This table holds the effective electron mass, band gap and effective hole mass of 8 crystals that contain tin. The numbers come from PBE+D3(BJ) calculations run in VASP. The crystal structures were relaxed beforehand with another method, PBE. The column with mean atomic mass is not a result of the calculations. It follows directly from the formula.

```json
[
  {"crystal": "SnSiO4 (C222_1)", "electron mass (mₑ)": 0.57, "band gap (eV)": 2.96, "hole mass (mₑ)": 3.9, "mean atomic mass (u)": 35},
  {"crystal": "Si4SnC5 (I-4m2)", "electron mass (mₑ)": 0.30, "band gap (eV)": 1.14, "hole mass (mₑ)": 0.5, "mean atomic mass (u)": 29},
  {"crystal": "Zn2GeSnO6 (R3)", "electron mass (mₑ)": 0.20, "band gap (eV)": 1.63, "hole mass (mₑ)": 2.3, "mean atomic mass (u)": 42},
  {"crystal": "Zn4SiGeSn2O12 (R3)", "electron mass (mₑ)": 0.21, "band gap (eV)": 1.46, "hole mass (mₑ)": 2.6, "mean atomic mass (u)": 40},
  {"crystal": "Si4SnC5 (P3m1)", "electron mass (mₑ)": 0.35, "band gap (eV)": 0.62, "hole mass (mₑ)": 0.6, "mean atomic mass (u)": 29},
  {"crystal": "CsRbSn2Br6 (P4/mmm)", "electron mass (mₑ)": 0.14, "band gap (eV)": 0.65, "hole mass (mₑ)": 0.1, "mean atomic mass (u)": 94},
  {"crystal": "Si2GeSnO8 (C2)", "electron mass (mₑ)": 0.61, "band gap (eV)": 3.29, "hole mass (mₑ)": 3.5, "mean atomic mass (u)": 31},
  {"crystal": "Si5SnC6 (P31m)", "electron mass (mₑ)": 0.40, "band gap (eV)": 2.47, "hole mass (mₑ)": 0.6, "mean atomic mass (u)": 28}
]
```

- As a rule, a larger band gap comes with a larger effective hole mass. There may be exceptions.
- Take Si5SnC6 and Zn4SiGeSn2O12. The band gap of Si5SnC6 is larger (2.47 eV vs. 1.46 eV), but its effective hole mass is smaller (0.6 mₑ vs. 2.6 mₑ). This goes against the trend.
- SnSiO4 has the largest effective hole mass in the table, with 3.9 mₑ. CsRbSn2Br6 has the smallest effective hole mass, with 0.1 mₑ.